Density of states near the Fermi level, density and mean nearest-neighbour distance of crystals that contain niobium from calculation

The following table gives density of states near the Fermi level, density and mean nearest-neighbour distance for 10 crystals that contain niobium. The values were obtained with HSE06, as implemented in the unnamed code.

| crystal | DOS within 0.2 eV of the Fermi level (states/eV per atom) | density (g/cm³) | mean nearest-neighbour distance (Å) |
|---|---|---|---|
| TiNb2SiC4 (P3m1) | 0.345 | 5.039 | 1.987 |
| NbO2 (P4_2/mnm) | 0.281 | 5.957 | 1.987 |
| BaNbO3 (cubic perovskite) | 0.202 | 6.806 | 2.209 |
| Ti2Nb2CN3 (P4mm) | 0.318 | 6.897 | 2.114 |
| Nb2VCN2 (I4/mmm) | 0.350 | 7.475 | 2.077 |
| Nb2GaC (R3m) | 0.332 | 7.794 | 2.333 |
| TaNb3B4 (Pm-3m) | 0.139 | 8.667 | 2.292 |
| NbCu2 (Immm) | 0.298 | 8.750 | 2.617 |
| ZrTa2NbSi2 (Fmm2) | 0.486 | 9.970 | 2.633 |
| ZrNb2WN4 (P3m1) | 0.320 | 10.093 | 2.167 |

The density and the mean nearest-neighbour distance tend to rise together: a higher density usually comes with a larger mean nearest-neighbour distance. ZrNb2WN4 and Nb2GaC run against this tendency. The density is 10.093 g/cm³ for ZrNb2WN4 and 7.794 g/cm³ for Nb2GaC, but the mean nearest-neighbour distance of ZrNb2WN4, 2.167 Å, is smaller than that of Nb2GaC, 2.333 Å.

Some of these crystals exist only on paper, and calculations of this kind do not show which of them can be made.